## Calculated lattice parameter a and formation energy for crystals of space group I-42m

We calculated lattice parameter a and formation energy for 10 crystals of space group I-42m with OFR2 in VASP 6.6.1, and the results are collected in the table below. The mean atomic mass column is worked out from the formula and is not an output of the calculations.

| crystal | mean atomic mass (u) | a (Å) | formation energy (eV/atom) |
|---|---|---|---|
| Ag2HgSiTe4 | 119 | 6.281 | −0.10 |
| CdAu2SiTe4 | 131 | 6.282 | −0.11 |
| CdAu2GeTe4 | 136 | 6.325 | −0.11 |
| Cu2HgSiTe4 | 108 | 6.104 | −0.12 |
| CdAu2SnTe4 | 142 | 6.403 | −0.16 |
| TlCd2AgSe4 | 107 | 6.120 | −0.43 |
| InCd2AgSe4 | 95 | 6.095 | −0.56 |
| GaCd2AgSe4 | 90 | 6.024 | −0.57 |
| AlCd2AgSe4 | 84 | 6.021 | −0.66 |
| MgCd2HgSe4 | 96 | 6.047 | −0.71 |

- For lattice parameter a, the range runs from 6.021 Å for AlCd2AgSe4 up to 6.403 Å for CdAu2SnTe4.
- Sorting by mean atomic mass mostly sorts by lattice parameter a as well: crystals with a higher mean atomic mass generally show a larger lattice parameter a.
- Cu2HgSiTe4 goes against this: its mean atomic mass is higher than that of TlCd2AgSe4 (108 u against 107 u), yet its lattice parameter a is smaller (6.104 Å against 6.120 Å).
- The series AlCd2AgSe4 6.021 Å, GaCd2AgSe4 6.024 Å, InCd2AgSe4 6.095 Å, TlCd2AgSe4 6.120 Å swaps one element for the next one down its group, and the lattice parameter a goes up each time.